We calculated the density and density of states near the Fermi level of 12 crystals that contain phosphorus with PBE+D3(BJ), using VASP. The table shows the results.

| crystal | structure | density (g/cm³) | DOS within 0.2 eV of the Fermi level (states/eV per atom) |
|---|---|---|---|
| TaPC2 | P6_3mc | 8.5 | 0.70 |
| TaMoP2Cl2 | P-6m2 | 6.6 | 0.66 |
| SbPS4 | P3m1 | 3.8 | 0.50 |
| VInP2I2 | P-6m2 | 5.3 | 0.46 |
| ZrMoPCl | Pmm2 | 6.2 | 0.45 |
| TaFeP2Cl2 | P-6m2 | 6.2 | 0.44 |
| ZrTiPTe2 | R3m | 6.4 | 0.44 |
| ScNbPSe2 | R3m | 5.5 | 0.42 |
| Bi2Sb2P3I3 | Cm | 6.2 | 0.33 |
| HfPbPN | R3m | 9.7 | 0.30 |
| ScAu2AsP2 | P-6m2 | 7.4 | 0.29 |
| AgSbPCl | Amm2 | 5.8 | 0.19 |

In this table, the density of states near the Fermi level and the density show no clear relation. On average, the density is 5.3 g/cm³ for the 3 crystals that contain antimony and 6.9 g/cm³ for the rest.